Using PBEsol within VASP, we calculated the shear modulus and density of 15 crystals that contain strontium. The results are collected in the table.

| crystal | structure | shear modulus (GPa) | density (g/cm³) |
|---|---|---|---|
| BaSrGe | half-Heusler | 12 | 4.232 |
| SrPbO3 | Imma | 45 | 7.671 |
| Sr2NbAlO6 | P4/mmm | 114 | 5.434 |
| SrSb | P-62m | 20 | 4.832 |
| SrCa2BiN | P4/mmm | 46 | 5.292 |
| SrSnTe2 | P4/mmm | 21 | 5.649 |
| Sr2WO4 | I4/mmm | 72 | 7.194 |
| Sr3SiO | Imma | 23 | 4.082 |
| BaSr3Br2N2 | Pm | 26 | 4.886 |
| Sr2BIN2 | R-3m | 16 | 4.144 |
| SrZrAl2O6 | P4/mmm | 143 | 5.467 |
| SrCuP | P6_3/mmc | 50 | 5.005 |
| BaSr3Cl8 | Pm-3m | 14 | 3.316 |
| SrZn2P2 | P-3m1 | 44 | 4.672 |
| SrPbO3 | cubic perovskite | 62 | 7.506 |

The density ranges from 3.316 g/cm³ for BaSr3Cl8 to 7.671 g/cm³ for SrPbO3 (Imma). In general, the shear modulus is higher where the density is higher, although the relation is not strict. One departure from the trend concerns SrPbO3 (Imma) and Sr2NbAlO6: the density of SrPbO3 (Imma) is higher (7.671 g/cm³ versus 5.434 g/cm³), yet its shear modulus (45 GPa) is lower than that of Sr2NbAlO6 (114 GPa). Likewise, SrSnTe2 does not follow the trend when compared with SrCuP: its density is higher (5.649 g/cm³ against 5.005 g/cm³), whereas its shear modulus, at 21 GPa, is lower than the 50 GPa of SrCuP. Averaged over the 6 crystals that contain oxygen, the density is 6.226 g/cm³. The other crystals average 4.670 g/cm³. It should be borne in mind that such calculations do not indicate whether every crystal listed can be made. Some are known only on paper.